# Computed change in volume per atom, maximum gap near the Fermi level and distance to the site's neighbours of chlorine-doped crystals

For 18 chlorine-doped crystals, the table gives the change in volume per atom, maximum gap near the Fermi level and distance to the site's neighbours that VASP 6.6.1 yields at the PBEsol level.

\begin{tabular}{lrrrrr}
\hline
crystal & crystal structure & defect & change in volume (\%) & max. gap near the Fermi level (eV) & mean distance to neighbours (Å) \\
\hline
K3SbSe4 & R3c & Cl-doped, cell of 32 atoms & -0.868 & 0.795 & 3.16 \\
PbTe & rock salt & Cl-doped, cell of 32 atoms & -0.456 & 0.221 & 3.25 \\
ZnCd3TeSe3 & P3m1 & Cl-doped, cell of 32 atoms & 0.238 & 0.570 & 2.72 \\
Al2CS & R3m & Cl-doped, cell of 28 atoms & 0.287 & 0.700 & 2.52 \\
MgZnCdTe3 & P6\_3mc & Cl-doped, cell of 36 atoms & 0.680 & 0.842 & 2.91 \\
MgSe & wurtzite & Cl-doped, cell of 36 atoms & 0.865 & 2.367 & 2.64 \\
MgCd2SeS2 & Cm & Cl-doped, −2.4\% biaxial strain in the (11-20) plane, cell of 24 atoms & 1.796 & 0.769 & 2.67 \\
Zn5CdS6 & P3m1 & Cl-doped, cell of 36 atoms & 2.033 & 1.230 & 2.60 \\
ZnCdSeS & Pmm2 & Cl-doped, cell of 32 atoms & 2.217 & 0.860 & 2.69 \\
K2S & antifluorite & Cl-doped, cell of 24 atoms & 3.057 & 1.988 & 3.35 \\
ZnO & wurtzite & Cl-doped, cell of 36 atoms & 3.739 & 0.681 & 2.39 \\
RbF & rock salt & Cl-doped, cell of 32 atoms & 3.964 & 5.352 & 3.03 \\
WSb2O6 & P-1 & Cl-doped, cell of 36 atoms & 4.008 & 0.777 & 2.39 \\
AlInO3 & R-3 & Cl-doped, cell of 40 atoms & 4.119 & 2.208 & 2.35 \\
Ba3Zr2O7 & I4/mmm & Cl-doped, cell of 24 atoms & 4.983 & 2.857 & 2.44 \\
AlGaO3 & R3 & Cl-doped, cell of 40 atoms & 5.038 & 3.300 & 2.42 \\
LiBO2 & P2\_1/c & Cl-doped, cell of 32 atoms & 7.080 & 2.364 & 1.90 \\
SiGeO4 & Cmmm & Cl-doped, cell of 24 atoms & 14.621 & 1.986 & 2.35 \\
\hline
\end{tabular}

Cl-doped K2S shows the largest distance to the site's neighbours in the table (3.35 Å), while Cl-doped LiBO2 shows the smallest (1.90 Å). Where the distance to the site's neighbours is larger, the change in volume per atom is usually smaller. An exception is Cl-doped RbF, whose distance to the site's neighbours of 3.03 Å is larger than that of Cl-doped Al2CS (2.52 Å), while its change in volume per atom, 3.964 %, is larger than that of Cl-doped Al2CS, 0.287 %.